For 11 point defects in crystals that contain tin, the table gives the gap between filled and empty levels and maximum atomic spin moment as calculated with RPBE in SIESTA 5.4.2. The crystal structures were relaxed beforehand with PBEsol, a different method from the one used for these values.

```
crystal,crystal structure,defect,gap between filled and empty levels (eV),max. spin moment of an atom (μB)
Na4SnO4,P-1,"Sn vacancy, cell of 35 atoms",0.2,1.0
TiSiGeSnO8,Imm2,"N-doped, cell of 36 atoms",1.2,0.8
Sn3N4,P6_3/m,"C-doped, cell of 28 atoms",0.3,0.8
ZrHf2Sn3N8,P1,"Sn vacancy (site 3 of 3), cell of 27 atoms",0.2,0.7
SnO2,rutile,"Sn vacancy, cell of 23 atoms",0.0,0.7
GeSnO4,P-42_1m,"Sn vacancy, cell of 23 atoms",0.0,0.6
Zn2Sn3O8,P6_3mc,"Zn vacancy (4-fold site), cell of 25 atoms",0.1,0.4
MgZnSn2O6,R3,"Bi-doped, cell of 40 atoms",0.0,0.2
Si4GeSnN8,P1,"B-doped, cell of 28 atoms",0.0,0.1
GeSnS4,I-4,"In-doped, cell of 30 atoms",0.0,0.1
SiGe6Sn5,P3m1,"Ge vacancy (site 4 of 6), cell of 35 atoms",0.0,0.0
```

In most cases, a crystal with a larger maximum atomic spin moment also has a larger gap between filled and empty levels. Against this tendency, the Sn vacancy in SnO2 has a larger maximum atomic spin moment than the Zn vacancy in Zn2Sn3O8 (0.7 μB against 0.4 μB) and still a smaller gap between filled and empty levels (0.0 eV against 0.1 eV). For the 5 crystals that contain germanium, the maximum atomic spin moment averages 0.3 μB. The other crystals average 0.6 μB. For the maximum atomic spin moment, the extremes are the Sn vacancy in Na4SnO4 at 1.0 μB and the Ge vacancy in SiGe6Sn5 at 0.0 μB.